### Crystals of two elements: band gaps

We look at the band gaps of 10 crystals of two elements. The numbers are calculated, not measured. The method is LDA, and the program is VASP 6.6.1. Structure relaxation was done separately, with PBE+D3(BJ). Mean atomic mass needs no calculation of the crystal. The formula fixes it.

<table>
<tr><th>crystal</th><th>structure</th><th>mean atomic mass (u)</th><th>band gap (eV)</th></tr>
<tr><td>VS2</td><td>P6_3/mmc</td><td>38.4</td><td>0.00</td></tr>
<tr><td>As2S3</td><td>P2_1/c</td><td>49.2</td><td>1.41</td></tr>
<tr><td>NbS2</td><td>P6_3/mmc</td><td>52.3</td><td>0.00</td></tr>
<tr><td>SiSe2</td><td>Ibam</td><td>62.0</td><td>1.34</td></tr>
<tr><td>AuO2</td><td>Cmcm</td><td>76.3</td><td>0.00</td></tr>
<tr><td>NbSe2</td><td>R3m</td><td>83.6</td><td>0.00</td></tr>
<tr><td>CdSe5</td><td>Pmn2_1</td><td>84.5</td><td>0.35</td></tr>
<tr><td>SnSe2</td><td>CdI2 type</td><td>92.2</td><td>0.20</td></tr>
<tr><td>CuI</td><td>P3m1</td><td>95.2</td><td>1.42</td></tr>
<tr><td>In2Te3</td><td>R-3m</td><td>122.5</td><td>0.00</td></tr>
</table>

For these crystals, the mean atomic mass and the band gap appear unrelated.